Calculated mean nearest-neighbour distance and density of crystals that contain tantalum

Please find below the mean nearest-neighbour distance and density of 12 crystals that contain tantalum, which I calculated with PBE in Quantum ESPRESSO. I should add that the mean atomic mass comes from the formula, not from the calculations.

```
crystal      structure  mean nearest-neighbour distance (Å)  mean atomic mass (u)  density (g/cm³)
TaW               Amm2                                2.758                   182             17.8
MgTaHg6          P-6m2                                3.012                   176             13.6
Ta4VCN4             Cm                                2.181                    84             13.2
Hf2Ta3MoC6          Cm                                2.228                    89             12.9
Ta2Nb2WMoN6        P-6                                2.075                    76             11.1
TaP             I4_1md                                2.533                   106             11.1
TaNbC2             P-6                                2.167                    74             10.1
Ta2Nb3C5          Amm2                                2.270                    70             10.0
TaP              P-62m                                2.438                   106              9.8
Ta3Si4Ge2           C2                                2.599                    89              9.7
KLiTa2O6            R3                                2.014                    50              6.5
ScTaPb2S6         Pmna                                2.543                    83              6.0
```

At 3.012 Å, the mean nearest-neighbour distance of MgTaHg6 is the largest in the table. That of KLiTa2O6, at 2.014 Å, is the smallest. Crystals with a larger mean nearest-neighbour distance tend, on the whole, to have a higher mean atomic mass as well. An exception can be seen in ScTaPb2S6, whose mean nearest-neighbour distance (2.543 Å) is larger than that of Hf2Ta3MoC6 (2.228 Å), while its mean atomic mass (83 u) is lower than that of Hf2Ta3MoC6 (89 u). Another exception is Ta2Nb3C5, whose mean nearest-neighbour distance of 2.270 Å is larger than that of Ta4VCN4 (2.181 Å), while its mean atomic mass (70 u) is nonetheless lower than the value for Ta4VCN4 (84 u).